### Volume per atom, degree of spin polarisation near the Fermi level and net spin moment per atom for a set of crystals that contain chromium

For 7 crystals that contain chromium, the volume per atom, degree of spin polarisation near the Fermi level and net spin moment per atom were calculated with WC using GPAW. The values are given below. No calculation is needed for the mean atomic mass, which is fixed by the formula of each crystal.

```
crystal  structure  volume per atom (Å³)  mean atomic mass (u)  degree of spin polarisation (%)  net moment per atom (μB)
CrAlFe2    Heusler                11.100                  47.7                            81.33                     0.222
LaCrGe3   P6_3/mmc                18.508                  81.8                            58.36                     0.246
CrB2        P6/mmm                 7.474                  24.5                            52.40                     0.279
YCrGe3    P6_3/mmc                17.539                  71.8                            49.35                     0.262
CrFe3       P4/mmm                11.060                  54.9                            35.82                     1.431
CrFe3         R-3m                11.008                  54.9                            21.89                     1.360
CrSi2     fluorite                14.716                  36.1                            14.11                     0.763
```

Of all entries, LaCrGe3 has the largest volume per atom, at 18.508 Å³, while CrB2 has the smallest volume per atom, at 7.474 Å³. Volume per atom and mean atomic mass follow each other loosely: the crystals with a larger volume per atom are mostly those with a higher mean atomic mass. An exception is found for CrSi2 and CrFe3 (R-3m): CrSi2 has the larger volume per atom of the two (14.716 Å³ against 11.008 Å³), yet its mean atomic mass is lower (36.1 u against 54.9 u).